Results for the maximum atomic spin moment, density of states near the Fermi level and degree of spin polarisation near the Fermi level of crystals that contain titanium

Calculations with LDA (VWN) in FLEUR MaX-R8.1 gave the maximum atomic spin moment, density of states near the Fermi level and degree of spin polarisation near the Fermi level for 11 crystals that contain titanium, which are tabulated below. All calculations used structures previously relaxed with PBE.

| crystal | structure | max. spin moment of an atom (μB) | DOS within 0.2 eV of the Fermi level (states/eV per atom) | degree of spin polarisation (%) |
|---|---|---|---|---|
| KTiS2 | R-3m | 0.25 | 0.8 | 14.73 |
| TiCoRuW | P4mm | 0.37 | 0.9 | 4.39 |
| TiNbCoRu | P4mm | 0.88 | 1.1 | 2.05 |
| Ti2MnFe | P4/mmm | 0.33 | 0.8 | 14.03 |
| TiCo4W | F-43m | 0.20 | 1.7 | 6.05 |
| CaTiBePb2 | P4/nmm | 0.75 | 0.8 | 16.83 |
| TiTaCoRu | P4mm | 0.74 | 1.1 | 2.63 |
| TiCrN2 | P4/mmm | 2.19 | 0.5 | 16.95 |
| ZrTi2TaVN5 | Imm2 | 0.41 | 0.6 | 9.99 |
| TiMnCo2 | Heusler | 2.96 | 0.5 | 46.29 |
| TiAlCoMo | F-43m | 1.14 | 1.4 | 6.40 |

In general, a higher degree of spin polarisation near the Fermi level went together with a lower density of states near the Fermi level, although not in every case. Against this tendency, the degree of spin polarisation near the Fermi level of TiCo4W (6.05 %) exceeded that of TiNbCoRu (2.05 %), while the density of states near the Fermi level of TiCo4W, at 1.7 states/eV per atom, was higher than that of TiNbCoRu, at 1.1 states/eV per atom.

KTiS2 and ZrTi2TaVN5 formed a further exception: the degree of spin polarisation near the Fermi level of KTiS2 was higher (14.73 % against 9.99 %), whereas its density of states near the Fermi level was higher (0.8 states/eV per atom against 0.6 states/eV per atom). The mean degree of spin polarisation near the Fermi level was 3.02 % among the 3 crystals that contain ruthenium and 16.41 % among the others. The calculations placed TiMnCo2 at the top of the range in degree of spin polarisation near the Fermi level, with 46.29 %, and TiNbCoRu at the bottom, with 2.05 %.